Calculated elastic constant C12 and density of crystals of three elements

The table lists the elastic constant C12 and density of 14 crystals of three elements, calculated with PET-OMat-S+D3(BJ) in UPET.

```
crystal               C12 (GPa)  density (g/cm³)
ScHO2 (Pa-3)              110.7              3.7
ZrSiC2 (P6_3mc)           105.0              4.5
Ge3Sn3N8 (P-6)             58.4              5.7
AlGa4P5 (R3m)              50.6              3.8
Sn3SeS5 (P3m1)             37.9              4.7
LiZnP (half-Heusler)       37.2              3.8
SrMgSe2 (R-3m)             36.8              4.5
Sn3Se5S (P3m1)             34.4              5.8
Zn2BrCl3 (P3m1)            32.0              3.9
GaIn2P3 (I-4m2)            30.2              4.6
Ga4Se3S (R3m)              26.6              4.8
TiPBr (P3m1)               25.2              4.2
Ca2PI (P3m1)               19.9              3.1
CdHg3I8 (P-42m)            15.4              6.0
```

CdHg3I8 has the highest density in the table, 6.0 g/cm³. The lowest value, 3.1 g/cm³, belongs to Ca2PI. The elastic constant C12 does not vary in any consistent way with the density among these crystals. The 3 crystals that contain tin have a mean density of 5.4 g/cm³, the others a mean of 4.3 g/cm³.